We consider here 16 crystals of three elements, whose shear modulus and elastic constant C33 were computed with PET-MAD-S 1.6 in UPET 0.3.1 and are listed in the table that follows. The mean atomic mass depends only on the formula and is therefore not a calculated quantity.

| crystal | structure | mean atomic mass (u) | shear modulus (GPa) | C33 (GPa) |
|---|---|---|---|---|
| HfMo5N6 | P-6m2 | 61.9 | 139.6 | 512.89 |
| NbWC | P4/nmm | 96.3 | 132.6 | 512.74 |
| YGa2N3 | P-3m1 | 45.1 | 95.1 | 433.12 |
| TiNbB2 | P4/mmm | 40.6 | 128.0 | 423.81 |
| YScN2 | P4/mmm | 40.5 | 135.8 | 346.92 |
| Al4CuIr | I422 | 60.6 | 31.5 | 227.96 |
| Ru4SiPb3 | R3 | 131.7 | 41.9 | 225.12 |
| Nb2CuAg | P4mm | 89.3 | 27.2 | 208.21 |
| LaB2C2 | P4/mbm | 36.9 | 94.9 | 176.88 |
| SrCa2F6 | I4/mmm | 31.3 | 40.6 | 155.35 |
| Al5In2As7 | I-4m2 | 63.5 | 35.1 | 96.72 |
| PtPb3S8 | R-3m | 89.4 | 21.4 | 96.20 |
| Ge4SnPb3 | P3m1 | 128.9 | 21.5 | 87.20 |
| Al3GaSb4 | P-4m2 | 79.7 | 26.7 | 74.12 |
| BaLi4P2 | I4_1/amd | 32.4 | 12.3 | 71.94 |
| NaSnSb | P6_3mc | 87.8 | 14.8 | 29.56 |

On the whole, crystals with a higher shear modulus also have a higher elastic constant C33, though the tendency is not without exceptions. Compare LaB2C2 with Al4CuIr. With 94.9 GPa against 31.5 GPa, LaB2C2 has a higher shear modulus, yet its elastic constant C33 of 176.88 GPa is lower than the 227.96 GPa of Al4CuIr.

Likewise, YScN2 has a higher shear modulus than YGa2N3 (135.8 GPa and 95.1 GPa respectively), but the elastic constant C33 of YScN2, at 346.92 GPa, is lower than that of YGa2N3, at 433.12 GPa. For the other crystals the mean shear modulus is 48.3 GPa, while for the 3 that contain nitrogen it is 123.5 GPa.